**Computed band gap and mean nearest-neighbour distance of crystals that contain oxygen**

The band gap and mean nearest-neighbour distance shown here for 19 crystals that contain oxygen come from PBEsol calculations run in VASP.

| crystal | structure | band gap (eV) | mean nearest-neighbour distance (Å) |
|---|---|---|---|
| NiO | P4_2/mmc | 0.000 | 1.8636 |
| MgCu7O8 | Pm | 0.000 | 1.9265 |
| LiTi2BiO6 | R3 | 2.645 | 1.9398 |
| ZrO2 | P3_121 | 4.696 | 1.9564 |
| HfAl2Cu2SnO8 | Imm2 | 0.000 | 1.9589 |
| MgZn5O6 | Cm | 1.041 | 1.9702 |
| KInCu2O4 | Amm2 | 0.000 | 1.9725 |
| CaMnO3 | I4/mcm | 0.486 | 1.9752 |
| Mg4ZrTiO8 | C2/m | 2.986 | 1.9876 |
| La2ZrTiO7 | Cmc2_1 | 3.035 | 2.0355 |
| CuSnO3 | R-3 | 0.000 | 2.0423 |
| ZnCdSnO4 | Pmc2_1 | 0.731 | 2.0663 |
| Sr2TaBiO6 | Pmm2 | 1.759 | 2.0886 |
| Pd2PbO3 | Cmmm | 0.000 | 2.1139 |
| Zr7Pb2O16 | R-3 | 3.334 | 2.1271 |
| ZrWO4 | P4/mmm | 0.000 | 2.1339 |
| SrSnO3 | R-3c | 1.869 | 2.1489 |
| Hf3O | R-3c | 0.000 | 2.2215 |
| Ca2PdCl2O2 | I4/mmm | 0.000 | 2.3893 |

No clear relation between mean nearest-neighbour distance and band gap can be seen in this table. Mean nearest-neighbour distance ranges from 1.8636 Å for NiO to 2.3893 Å for Ca2PdCl2O2. The mean nearest-neighbour distance of Pd2PbO3 is 2.1139 Å, close to the 2.1271 Å of Zr7Pb2O16, yet the band gap is 0.000 eV against 3.334 eV.

Measured band gaps are usually larger than those calculated with PBEsol. Calculations of this kind do not show whether all of these crystals can be made, and some of them exist only on paper.